### Volume per atom and Poisson's ratio of crystals that contain niobium

For 17 crystals that contain niobium, we calculate the volume per atom and Poisson's ratio with MACE-MPA-0, running the calculations in MACE, and collect the results in the table below.

| crystal | structure | volume per atom (Å³) | Poisson's ratio |
|---|---|---|---|
| Ti2NbCN2 | P3m1 | 10.2 | 0.26 |
| Na2Li2TaNb3O12 | R3 | 11.9 | 0.28 |
| HfTi2NbO8 | Cmm2 | 11.7 | 0.30 |
| HfNbNi6 | P-6m2 | 12.7 | 0.31 |
| NbCrWN3 | P3m1 | 9.9 | 0.32 |
| NaNbO3 | R3c | 12.6 | 0.32 |
| ZrTaNb2N4 | Cm | 11.3 | 0.32 |
| Ti2TaNbO8 | C2/m | 11.5 | 0.32 |
| TiNbPd14 | Cmmm | 15.4 | 0.33 |
| ZrHfNbN3 | Imm2 | 11.7 | 0.34 |
| Nb6AlSnC2 | Fm-3m | 15.6 | 0.35 |
| Ta2NbW3 | Cmm2 | 17.2 | 0.35 |
| Nb2Mo3 | C2/m | 16.6 | 0.36 |
| TiNb2Re | P2/m | 16.8 | 0.37 |
| Li2NbVO6 | Amm2 | 14.0 | 0.37 |
| NbCrMo | P3m1 | 15.1 | 0.38 |
| TaNb | CsCl type | 18.3 | 0.44 |

No crystal here has a Poisson's ratio above that of TaNb, 0.44, and none falls below that of Ti2NbCN2, 0.26. Where the volume per atom is larger, the Poisson's ratio tends to be higher too. With a volume per atom of 11.9 Å³, Na2Li2TaNb3O12 outranks NbCrWN3 at 9.9 Å³. Its Poisson's ratio, however, comes out lower: 0.28 for Na2Li2TaNb3O12 against 0.32 for NbCrWN3.